Data set of defect formation energy and maximum shift of a host atom for point defects in crystals that contain niobium

Each row of the table is one of 10 point defects in crystals that contain niobium, and the columns give the defect formation energy and maximum shift of a host atom. All values come from calculations with MACE-MPA-0, run in MACE.

\begin{tabular}{lrrrr}
\hline
crystal & crystal structure & defect & defect formation energy (eV) & max. shift of a host atom (Å) \\
\hline
Li2TaNbO6 & R3 & Li-on-Nb antisite, cell of 40 atoms & 11.41 & 0.44 \\
Nb4VSe8 & P6\_3/mmc & Se vacancy (3-fold site), cell of 25 atoms & 2.94 & 0.06 \\
NbC & I4/mmm & C vacancy, −0.8\% biaxial strain in the (001) plane, cell of 31 atoms & -1.33 & 0.12 \\
TaNb3O8 & Cmmm & Nb vacancy (site 2 of 2), cell of 23 atoms & 1.01 & 0.26 \\
Ta2NbN3 & Amm2 & Nb vacancy, cell of 29 atoms & 2.10 & 0.09 \\
HfNb3C4 & R-3m & C vacancy (next to 6 Nb), cell of 31 atoms & 0.24 & 0.08 \\
Ba2LaNbO6 & C2/m & La vacancy, cell of 39 atoms & 10.58 & 0.37 \\
NbP & WC type & O interstitial, cell of 37 atoms & -0.25 & 0.14 \\
Ta3NbO10 & Pm & Nb-on-Ta antisite (site 3 of 3), cell of 28 atoms & 1.15 & 0.04 \\
HfTaNbC3 & P3m1 & Ta vacancy, cell of 23 atoms & 5.62 & 0.08 \\
\hline
\end{tabular}

The highest defect formation energy in the table belongs to the Li-on-Nb antisite in Li2TaNbO6, at 11.41 eV. The lowest belongs to the C vacancy in NbC, at -1.33 eV. In this table, the maximum shift of a host atom and the defect formation energy show no clear relation to each other.

All defects are treated as neutral. Their energies refer to atoms exchanged with the pure elements.